**Computed band gap, mean nearest-neighbour distance and ionisation energy of films that contain indium**

I calculated the band gap, mean nearest-neighbour distance and ionisation energy of 10 films that contain indium with PBE, using the unnamed plane-wave code, and collected the results in the following table.

```
crystal,crystal structure,film,band gap (eV),mean nearest-neighbour distance (Å),ionisation energy (eV)
YInB2N4(010),Cm,5.8 Å,0.81,1.6275,4.3
Ga3InN4(010),Cm,5.0 Å,0.80,1.9265,5.4
AlGaIn2N4(11-20),P3m1,6.7 Å,0.98,1.9377,5.4
YScAlInN4(010),Cm,5.3 Å,0.81,1.9806,3.9
Y3In2N5(11-20),R-3m,3.4 Å,0.61,2.1535,3.6
Sc3InN4(110),P4/mmm,11.4 Å,0.91,2.2195,3.9
GaInSe3(11-20),R3c,13.6 Å,0.59,2.4576,5.8
Al3InSb2P2(010),Cm,6.3 Å,0.38,2.4672,5.2
GaInAs2(11-20),P3m1,6.3 Å,0.88,2.5216,5.2
In3AsP2(11-20),P3m1,4.3 Å,1.73,2.5366,5.3
```

The band gap and the mean nearest-neighbour distance did not appear to be related in any clear way. The band gap ranged from 0.38 eV for Al3InSb2P2(010) to 1.73 eV for In3AsP2(11-20).